### On the volume per atom, formation energy, density and band gap of crystals of space group I4/mmm that contain oxygen

The table below lists the volume per atom, formation energy, density and band gap of 12 crystals of space group I4/mmm that contain oxygen, as calculated with BEEF-vdW in VASP 6.6.1.

```
crystal  volume per atom (Å³)  formation energy (eV/atom)  density (g/cm³)  band gap (eV)
AlO                    13.130                      −2.383            2.718           2.96
Al2O3                  12.177                      −2.986            2.781           4.48
Ca2NbO4                13.923                      −2.839            4.039           0.00
P2SeO2                 13.146                      −0.144            4.369           0.00
GaO                    14.376                      −1.543            4.951           1.23
Sr2SnO4                15.548                      −2.467            5.461           2.57
InO                    19.253                      −1.360            5.641           0.33
As2SeO2                15.024                      −0.459            5.765           0.00
Ba2NbO4                16.538                      −2.860            6.190           0.00
Sb2SeO2                17.702                      −0.889            6.651           0.23
NbPb2O4                15.655                      −1.752            8.657           0.00
Bi2SeO2                19.526                      −1.018            8.996           0.42
```

A larger volume per atom was usually found in the crystals whose density was higher. One exception was NbPb2O4, whose density of 8.657 g/cm³ was higher than the 5.641 g/cm³ of InO, while its volume per atom, 15.655 Å³, was smaller than that of InO, 19.253 Å³. The densities reported here were the mean atomic mass divided by the volume per atom, taken in u and Å³ respectively and multiplied by 1.6605 to give g/cm³.